For 9 films that contain hydrogen, the table gives the ionisation energy, surface energy, electron affinity and minimum direct gap as calculated with PBEsol in VASP 6.6.1.

```
crystal	crystal structure	film	ionisation energy (eV)	surface energy (J/m²)	electron affinity (eV)	minimum direct gap (eV)
Rb4HCl3(110)	P4/mmm	16.1 Å	3.91	0.103	0.93	3.179
Mg3H2Cl4(100)	I4/mmm	7.3 Å	7.36	0.139	2.97	4.397
CaPbH4(100)	Pmn2_1	5.4 Å	3.42	0.507	2.55	1.041
SrCdSnH2(11-20)	P3m1	11.9 Å	4.27	0.607	3.95	0.659
SrCaOsH6(110)	F-43m	10.4 Å	4.02	0.764	1.96	2.058
Sr2PH(11-20)	P3m1	4.4 Å	3.24	0.550	1.79	1.526
BaH2(100)	Pnma	16.6 Å	4.58	0.437	2.09	2.961
LaAlH6(11-20)	R-3m	6.4 Å	5.30	0.538	2.99	2.642
NaH(001)	rock salt	12.0 Å	4.15	0.235	0.87	4.008
```

Mg3H2Cl4(100) has the largest minimum direct gap in the table, 4.397 eV, and SrCdSnH2(11-20) the smallest, 0.659 eV. A larger minimum direct gap mostly goes with a lower surface energy in this table. Against this tendency, SrCaOsH6(110) has a larger minimum direct gap than CaPbH4(100) (2.058 eV against 1.041 eV) and still a higher surface energy (0.764 J/m² against 0.507 J/m²). The 3 crystals that contain strontium have a mean minimum direct gap of 1.414 eV. For the others, the mean is 3.038 eV.